Calculated distance to the site's neighbours, gap between filled and empty levels and maximum atomic spin moment of antimony-doped crystals that contain nitrogen

We calculated the distance to the site's neighbours, gap between filled and empty levels and maximum atomic spin moment of 9 antimony-doped crystals that contain nitrogen with PBEsol. The calculations were run in VASP. The results are in the table.

| crystal | crystal structure | defect | mean distance to neighbours (Å) | gap between filled and empty levels (eV) | max. spin moment of an atom (μB) |
|---|---|---|---|---|---|
| SiGeN2O | Cm | Sb-doped, cell of 30 atoms | 2.04 | 0.356 | 0.211 |
| Si3Ge3N8 | P31c | Sb-doped, cell of 28 atoms | 2.04 | 0.000 | 0.188 |
| Si2SnN4 | Pm | Sb-doped, cell of 28 atoms | 2.04 | 0.000 | 0.287 |
| Na3Ca2LiI2N2 | Fmmm | Sb-doped, cell of 30 atoms | 2.16 | 0.142 | 0.166 |
| Si3N4 | P31c | Sb-doped, cell of 28 atoms | 2.03 | 0.069 | 0.221 |
| Sr2SiCN4 | C2/m | Sb-doped, cell of 32 atoms | 1.91 | 0.212 | 0.178 |
| Si2GeN4 | P2_1/m | Sb-doped, cell of 28 atoms | 2.03 | 0.000 | 0.183 |
| Si7Ge5N16 | P1 | Sb-doped, cell of 28 atoms | 2.06 | 0.060 | 0.214 |
| Mg4Si2GeSnN8 | P1 | Sb-doped, cell of 32 atoms | 2.08 | 0.000 | 0.177 |

There is no clear trend between gap between filled and empty levels and distance to the site's neighbours in this set of crystals.